### Calculated maximum zone-centre phonon frequency without LO shift, minimum optical phonon frequency, volume per atom and formation energy of crystals that contain zinc

We report calculated maximum zone-centre phonon frequency without LO shift, minimum optical phonon frequency, volume per atom and formation energy for 12 crystals that contain zinc. Calculations used SevenNet-l3i5 in SevenNet 0.13.0.

\begin{tabular}{lrrrr}
\hline
crystal & max. phonon at Γ, no LO shift (cm⁻¹) & min. optical phonon at Γ (cm⁻¹) & volume per atom (Å³) & formation energy (eV/atom) \\
\hline
Zn2SnTeSe2 (P-3m1) & 133.4 & -70.84 & 23.4 & -0.32 \\
ZnCdTe2 (P3m1) & 158.2 & 32.65 & 33.0 & -0.45 \\
ZnPbTeSe (P3m1) & 176.5 & 19.71 & 33.2 & -0.41 \\
Zn3Te2Se (P6\_3mc) & 195.4 & 25.36 & 27.7 & -0.53 \\
ZnSe (P6\_3mc) & 214.2 & 37.93 & 23.7 & -0.71 \\
Zn2Pb2Se3S (Pm) & 267.9 & 31.51 & 27.3 & -0.57 \\
MgZn4Se5 (R3m) & 300.6 & 29.95 & 24.3 & -0.82 \\
ZnCu2O3 (P-3m1) & 442.3 & -177.38 & 9.7 & -0.67 \\
MgZn3SnO6 (R3m) & 541.1 & 59.93 & 12.3 & -1.63 \\
Mg4Zn3O7 (R-3m) & 602.2 & 67.35 & 9.9 & -2.10 \\
ZnAlInO4 (R3m) & 644.8 & 90.75 & 11.6 & -2.04 \\
ScZn2Al3O8 (Cm) & 700.2 & 107.00 & 10.6 & -2.61 \\
\hline
\end{tabular}

The formation energy of Zn2SnTeSe2, -0.32 eV/atom, is the maximum of the set. The minimum, -2.61 eV/atom, belongs to ScZn2Al3O8. The data show a general trend of maximum zone-centre phonon frequency without LO shift falling with increasing formation energy.

For ZnPbTeSe and ZnCdTe2 the trend does not hold: ZnPbTeSe has the higher formation energy (-0.41 eV/atom, -0.45 eV/atom for ZnCdTe2), and its maximum zone-centre phonon frequency without LO shift of 176.5 cm⁻¹ is higher than the 158.2 cm⁻¹ of ZnCdTe2. The formation energy averages -1.81 eV/atom over the 5 entries that contain oxygen and -0.54 eV/atom over all other entries. Where the table lists a negative phonon frequency, that frequency is imaginary. Such a mode implies that this form of the structure is not stable. The synthesisability of these crystals is outside the scope of such calculations. Some have not been prepared and are known only theoretically.